## Crystals of space group P6/mmm: density, formation energy and volume per atom

For this report, the density, formation energy and volume per atom of 9 crystals of space group P6/mmm were calculated with PBEsol using GPAW, and the results are collected in the following table. The mean atomic mass is included for comparison, and it is obtained from the chemical formula rather than from the calculations.

| crystal | density (g/cm³) | formation energy (eV/atom) | mean atomic mass (u) | volume per atom (Å³) |
|---|---|---|---|---|
| TlSb2 | 9.03 | 0.06 | 149 | 27.447 |
| NaLaAg10 | 8.52 | −0.07 | 103 | 20.149 |
| TiCo6Ge6 | 8.53 | −0.37 | 64 | 12.531 |
| HfCo6Ge6 | 9.68 | −0.39 | 74 | 12.769 |
| YCo5 | 8.03 | −0.10 | 64 | 13.222 |
| BaTiGa4 | 6.09 | −0.32 | 77 | 21.081 |
| Ge2Sn | 6.99 | 0.19 | 88 | 20.912 |
| LuIr3B2 | 16.44 | −0.66 | 129 | 13.014 |
| SrCu5 | 7.24 | −0.05 | 68 | 15.494 |

Crystals with a larger volume per atom tend to have a higher formation energy as well, although this is a general tendency and not a strict rule. Not all crystals fit this pattern, as the case of BaTiGa4 and SrCu5 shows: the volume per atom of BaTiGa4 is larger (21.081 Å³ against 15.494 Å³), while its formation energy is lower (−0.32 eV/atom against −0.05 eV/atom).